Calculated mean nearest-neighbour distance and density of crystals that contain antimony

The following table gives the mean nearest-neighbour distance and density of 11 crystals that contain antimony, as calculated in UPET 0.3.1 with PET-OMAD-S. The mean atomic mass in the table is not a result of the calculations. It follows directly from the formula.

```json
[
  {"crystal": "GaInSbP (P4mm)", "mean atomic mass (u)": 84, "mean nearest-neighbour distance (Å)": 2.5937, "density (g/cm³)": 5.918},
  {"crystal": "InSbS4 (Cmmm)", "mean atomic mass (u)": 61, "mean nearest-neighbour distance (Å)": 2.5247, "density (g/cm³)": 4.304},
  {"crystal": "Al3GaSb3As (Cm)", "mean atomic mass (u)": 74, "mean nearest-neighbour distance (Å)": 2.5654, "density (g/cm³)": 4.483},
  {"crystal": "Ga3Bi2Sb (P3m1)", "mean atomic mass (u)": 125, "mean nearest-neighbour distance (Å)": 2.6913, "density (g/cm³)": 6.777},
  {"crystal": "AlIn4Sb4As (P4mm)", "mean atomic mass (u)": 105, "mean nearest-neighbour distance (Å)": 2.8939, "density (g/cm³)": 6.605},
  {"crystal": "Zn2SnPbSb2As2 (C2)", "mean atomic mass (u)": 106, "mean nearest-neighbour distance (Å)": 2.5564, "density (g/cm³)": 6.185},
  {"crystal": "BSbN2 (R3m)", "mean atomic mass (u)": 40, "mean nearest-neighbour distance (Å)": 1.7327, "density (g/cm³)": 6.314},
  {"crystal": "Al3SbAs2 (P3m1)", "mean atomic mass (u)": 59, "mean nearest-neighbour distance (Å)": 2.4914, "density (g/cm³)": 3.923},
  {"crystal": "Ga8SbAs2P5 (R3m)", "mean atomic mass (u)": 62, "mean nearest-neighbour distance (Å)": 2.3808, "density (g/cm³)": 4.713},
  {"crystal": "Al4BiSb3 (P-4m2)", "mean atomic mass (u)": 85, "mean nearest-neighbour distance (Å)": 2.6791, "density (g/cm³)": 4.749},
  {"crystal": "AlGa2InSb4 (Pm)", "mean atomic mass (u)": 96, "mean nearest-neighbour distance (Å)": 2.6687, "density (g/cm³)": 5.301}
]
```

- In most cases, a larger mean nearest-neighbour distance goes together with a higher mean atomic mass.
- Compare Al4BiSb3 and Zn2SnPbSb2As2: the mean nearest-neighbour distance is larger for Al4BiSb3 (2.6791 Å as opposed to 2.5564 Å), yet the mean atomic mass of Al4BiSb3 is lower, at 85 u against 106 u.
- Although Ga3Bi2Sb and Al4BiSb3 share almost the same mean nearest-neighbour distance (2.6913 Å against 2.6791 Å), the mean atomic mass of Ga3Bi2Sb is 125 u and that of Al4BiSb3 is 85 u.